### Table of minimum direct gaps for crystals that contain arsenic

The table lists the minimum direct gaps of 13 crystals that contain arsenic, calculated with rVV10 in VASP 6.6.1. Structural relaxation preceded the calculations and was done with PBEsol. Unlike the calculated properties, the mean atomic mass requires nothing beyond the formula.

| crystal | structure | minimum direct gap (eV) | mean atomic mass (u) |
|---|---|---|---|
| AlGaIn2As4 | I-4 | 0.259 | 78 |
| LiAsF6 | R-3 | 4.934 | 24 |
| Al3AsP2 | Imm2 | 1.593 | 36 |
| PdAs2 | C2/c | 0.460 | 85 |
| Ga2AsN3 | Imm2 | 0.376 | 43 |
| Ga3AsP2 | Imm2 | 1.184 | 58 |
| Ga6SbAsP4 | Cm | 0.653 | 62 |
| Al4GaAs5 | R3m | 1.146 | 55 |
| Al2SbAs | P-4m2 | 0.677 | 63 |
| KAsF6 | R-3 | 5.195 | 29 |
| CsAsF6 | R-3m | 5.089 | 40 |
| Al6SbAsP4 | Cm | 1.145 | 40 |
| NaAsF6 | R-3 | 4.989 | 26 |

The minimum direct gap is largest for KAsF6 (5.195 eV) and smallest for AlGaIn2As4 (0.259 eV). In most of the table, where the minimum direct gap is larger, the mean atomic mass is lower. Compare Al2SbAs (minimum direct gap 0.677 eV, mean atomic mass 63 u) with Ga2AsN3 (minimum direct gap 0.376 eV, mean atomic mass 43 u). The minimum direct gap is larger for Al2SbAs, but the mean atomic mass is higher, contrary to the tendency. Averaged over the 4 crystals that contain fluorine, the minimum direct gap is 5.052 eV, compared with 0.833 eV for the rest.